**Crystals of space group Pm: transverse speed of sound and shear modulus**

This file covers 12 crystals of space group Pm. Their transverse speed of sound and shear modulus are results of calculations with PET-OMat-S in UPET, not measured values.

| crystal | transverse speed of sound (km/s) | shear modulus (GPa) |
|---|---|---|
| Zr2TaNbC2N2 | 4.07 | 147.77 |
| HfTiNb2Si4 | 3.90 | 104.96 |
| Y2ScIn5N8 | 3.55 | 89.31 |
| Ge2SnN4 | 3.21 | 55.70 |
| Co2Ni4PtIrSi8 | 3.11 | 75.47 |
| Ta5Nb2WC6 | 2.87 | 106.08 |
| TiNiWMoGe8 | 2.81 | 65.06 |
| Mn3PdIrMo3 | 2.78 | 88.48 |
| Hf3IrSi4 | 2.50 | 66.78 |
| ScNbNi2 | 2.31 | 36.95 |
| MgZnCd2Se4 | 1.91 | 17.33 |
| Bi3Sb | 1.28 | 14.22 |

The transverse speed of sound ranges from 1.28 km/s for Bi3Sb to 4.07 km/s for Zr2TaNbC2N2. As a tendency, the shear modulus is higher for crystals whose transverse speed of sound is higher. Ge2SnN4 and Mn3PdIrMo3 run against the tendency: with a transverse speed of sound of 3.21 km/s against 2.78 km/s, Ge2SnN4 has the higher transverse speed of sound, whereas its shear modulus, 55.70 GPa against 88.48 GPa, is lower.